What this table holds is the minimum direct gap and effective hole mass of 10 sheets that contain sulfur. None of it is measured: every value comes from LDA calculations run in SIESTA 5.4.2. The starting point is a set of structures relaxed with PBE+D3(BJ), a different method from the one behind these results.

```
crystal            form  minimum direct gap (eV)  hole mass (mₑ)
In4Se3S    single layer                    1.725            3.30
GaInS2         2 layers                    1.447            3.26
Pd3P2S8        3 layers                    1.594            1.20
WMoSeS3        2 layers                    1.311            1.07
WMoSe3S        4 layers                    0.826            0.98
PtSnSe2S2      2 layers                    0.896            0.35
Hf2TiSnS8      2 layers                    0.681            0.34
ZrSnSe3S       2 layers                    0.815            0.28
In4TeSeS2  single layer                    1.326            0.26
Hf2SeS3    single layer                    0.787            0.20
```

If you run down the column, In4Se3S has the largest minimum direct gap at 1.725 eV, and Hf2TiSnS8 has the smallest at 0.681 eV. There is a tendency here: where the effective hole mass is larger, the minimum direct gap is usually larger too.

Compare WMoSe3S with In4TeSeS2. The effective hole mass is larger for WMoSe3S (0.98 mₑ against 0.26 mₑ), but the minimum direct gap of WMoSe3S is smaller (0.826 eV against 1.326 eV). Averaged over the 3 crystals that contain indium, the minimum direct gap is 1.499 eV. For the remaining ones it is 0.987 eV.